# Calculated minimum direct gap, density and volume per atom of crystals of three elements

Below we give the minimum direct gap, density and volume per atom for 10 crystals of three elements, as calculated with PW91 in SIESTA. The mean atomic mass does not come from the calculations but follows directly from the formula.

| crystal | structure | minimum direct gap (eV) | density (g/cm³) | mean atomic mass (u) | volume per atom (Å³) |
|---|---|---|---|---|---|
| Cd5SeS4 | R3m | 0.8 | 4.859 | 76.93 | 26.29 |
| TaBiO4 | C2/c | 3.2 | 9.257 | 75.65 | 13.57 |
| Cu2PbO2 | C2/c | 0.8 | 7.855 | 73.26 | 15.49 |
| HfSnO4 | Cmmm | 1.8 | 7.756 | 60.20 | 12.89 |
| HfSnO4 | I4_1/a | 2.7 | 8.513 | 60.20 | 11.74 |
| YAsO4 | I4_1/amd | 3.3 | 4.629 | 37.97 | 13.62 |
| TiGe2O6 | C222 | 3.7 | 2.922 | 32.12 | 18.26 |
| MgSiO3 | R-3 | 5.8 | 3.652 | 20.08 | 9.13 |
| CaCO3 | R-3c | 5.0 | 2.640 | 20.02 | 12.59 |
| BPC2 | P222_1 | 0.9 | 3.208 | 16.45 | 8.52 |

Cd5SeS4 has the largest volume per atom in the table (26.29 Å³), and BPC2 has the smallest volume per atom (8.52 Å³). A higher mean atomic mass mostly goes with a larger volume per atom in this set. One exception is TaBiO4: its mean atomic mass is higher than that of TiGe2O6 (75.65 u against 32.12 u), yet its volume per atom is smaller (13.57 Å³ against 18.26 Å³). PW91 usually gives volumes slightly larger than measured, and so densities slightly too low.